Table of ionisation energy and minimum direct gap for films with (110) faces that contain nitrogen

This table reports calculated ionisation energy and minimum direct gap for 9 films with (110) faces that contain nitrogen. The calculations were made with r2SCAN in VASP. Before these calculations, I relaxed the crystal structures with PBEsol.

| crystal | crystal structure | film | ionisation energy (eV) | minimum direct gap (eV) |
|---|---|---|---|---|
| Ge2N2O(110) | Cmc2_1 | 19.7 Å | 6.886 | 2.7 |
| InAlN2(110) | I-42d | 10.0 Å | 5.508 | 1.6 |
| NaPN2(110) | I-42d | 8.8 Å | 5.454 | 3.4 |
| Li4PC2N3(110) | Amm2 | 8.0 Å | 5.085 | 3.4 |
| Al3P2N(110) | – | 12 Å, N at the surface | 4.939 | 1.0 |
| B4As3N(110) | – | 14 Å, N at the surface | 4.712 | 0.2 |
| AlN(110) | – | 9 Å, Al at the surface | 4.709 | 1.4 |
| ScInN2(110) | P4/mmm | 6.8 Å | 3.827 | 0.8 |
| YScN2(110) | P4/mmm | 11.7 Å | 3.297 | 0.4 |

Where one crystal has a higher ionisation energy than another, its minimum direct gap is in most cases larger too. Compared with Li4PC2N3(110), InAlN2(110) has a higher ionisation energy, 5.508 eV against 5.085 eV. Its minimum direct gap, however, is smaller: 1.6 eV for InAlN2(110) and 3.4 eV for Li4PC2N3(110).